**Results for crystals that contain aluminium: effective hole mass and band gap**

The table below lists the effective hole mass and band gap of 6 crystals that contain aluminium, all calculated with LDA in FLEUR. The geometries going into these calculations come from a prior relaxation with PBEsol.

```
crystal            hole mass (mₑ)  band gap (eV)
Al3AsP2 (P3m1)               0.30           1.24
AlBAs2 (P-4m2)               0.22           0.59
Sc2AlInN4 (R3m)              0.63           0.87
Sc2AlInN4 (I-4m2)            0.67           1.31
BaAlGeH (P3m1)               0.58           0.66
ScAlGaN3 (P3m1)              0.68           1.25
```

At the upper end of the band gap range is Sc2AlInN4 (I-4m2), with 1.31 eV. At the lower end is AlBAs2, with 0.59 eV. On the whole, effective hole mass and band gap rise together here: a larger effective hole mass usually comes with a larger band gap. The trend does not hold for Sc2AlInN4 (R3m) and Al3AsP2. Sc2AlInN4 (R3m) has a larger effective hole mass than Al3AsP2 (0.63 mₑ and 0.30 mₑ). Its band gap of 0.87 eV is still smaller than the 1.24 eV of Al3AsP2. Grouping the rows helps here: the crystals that contain scandium, 3 in all, have a mean band gap of 1.14 eV, and the others have a mean of 0.83 eV. With LDA, calculated band gaps usually come out smaller than those from measurements.